Using VASP 6.6.1 at the PBE level, we obtain the formation energy and volume per atom of 19 crystals of space group P4_2/nmc, listed in the table. We take the mean atomic mass directly from the formula, not from the calculations.

```
crystal	formation energy (eV/atom)	mean atomic mass (u)	volume per atom (Å³)
TbNi4C4	0.19	49.1	9.6
HoNi4C4	0.19	49.7	9.5
SmCo4C4	0.18	48.2	9.4
YCo4C4	0.14	41.4	9.2
HoFe4C4	0.12	48.5	9.0
ErFe4C4	0.11	48.7	9.0
TmFe4C4	0.11	48.9	8.9
YMn4C4	0.08	39.6	9.3
TmMn4C4	0.07	48.5	9.2
ErFe4B4	-0.46	48.2	9.7
NdCr4P4	-0.49	52.9	14.1
YCo4B4	-0.51	40.9	9.7
DyCo4B4	-0.51	49.1	9.7
LuCo4P4	-0.61	59.4	12.8
TiSe2	-0.76	68.6	21.6
HfSe2	-1.02	112.1	23.9
Li6HgO4	-1.56	27.8	10.4
Li6CdO4	-1.71	19.8	10.1
HfO2	-3.51	70.2	11.2
```

- The volume per atom and the formation energy tend to run in opposite directions: where the volume per atom is larger, the formation energy is usually lower.
- A comparison of TbNi4C4 and ErFe4C4 runs against this tendency. TbNi4C4 has the larger volume per atom of the two (9.6 Å³ against 9.0 Å³), while its formation energy (0.19 eV/atom) is higher than that of ErFe4C4 (0.11 eV/atom).
- The mean formation energy is -2.26 eV/atom among the 3 crystals that contain oxygen and -0.20 eV/atom among the others.